For 7 films that contain oxygen, the following table gives the surface energy, ionisation energy and electron affinity. These values come from calculations with PBE, carried out in the unnamed plane-wave code.

| crystal | crystal structure | film | surface energy (J/m²) | ionisation energy (eV) | electron affinity (eV) |
|---|---|---|---|---|---|
| LaAgO2(11-20) | P6_3/mmc | 7.7 Å | 0.6 | 4.3 | 1.85 |
| Na3BiO4(100) | I-42m | 7.9 Å | 0.7 | 5.9 | 5.21 |
| Cs2O(11-20) | R-3m | 10.7 Å | 0.1 | 2.1 | 1.56 |
| SiO2(100) | rutile | 10.6 Å | 1.0 | 8.6 | 3.97 |
| MgZn2O3(010) | Cmc2_1 | 17.0 Å | 0.9 | 6.2 | 4.60 |
| Y2Si2O7(110) | C2/m | 16.3 Å | 0.9 | 6.3 | 2.05 |
| LaClO(100) | P4/nmm | 6.2 Å | 0.7 | 5.5 | 1.66 |

SiO2(100) stands out with a surface energy of 1.0 J/m², the highest in the table, while the surface energy of Cs2O(11-20), at 0.1 J/m², is the lowest. The table suggests that the surface energy follows the ionisation energy in the same direction, so that a higher ionisation energy generally goes along with a higher surface energy.